This table contains calculated values of lattice parameter a, minimum optical phonon frequency and elastic constant C12 for 8 crystals of space group F-43m that contain lead. The calculations used PET-OMat-S and were carried out in UPET 0.3.1.

\begin{tabular}{lrrr}
\hline
crystal & a (Å) & min. optical phonon at Γ (cm⁻¹) & C12 (GPa) \\
\hline
MnNiRhPb & 6.3054 & 105.0 & 141.96 \\
FeCoNiPb & 6.1104 & 105.9 & 130.54 \\
Fe2CoPb & 6.0961 & 145.3 & 100.35 \\
FeCoAgPb & 6.4512 & 74.5 & 95.60 \\
CdAg2Pb & 7.0985 & 54.6 & 62.48 \\
LiAlAuPb & 6.9710 & 46.6 & 50.06 \\
TiCuPbH6 & 7.3577 & 90.9 & 50.04 \\
Mg2CdPb & 7.3849 & 70.5 & 43.75 \\
\hline
\end{tabular}

In general, where the minimum optical phonon frequency is higher, the lattice parameter a is smaller. Compare TiCuPbH6 (minimum optical phonon frequency 90.9 cm⁻¹, lattice parameter a 7.3577 Å) with LiAlAuPb (minimum optical phonon frequency 46.6 cm⁻¹, lattice parameter a 6.9710 Å). Here the crystal with the higher minimum optical phonon frequency has the larger lattice parameter a. The highest minimum optical phonon frequency in the table belongs to Fe2CoPb (145.3 cm⁻¹), the lowest to LiAlAuPb (46.6 cm⁻¹). For the subset of 3 crystals that contain iron, the average minimum optical phonon frequency is 108.6 cm⁻¹. The complementary subset averages 73.5 cm⁻¹.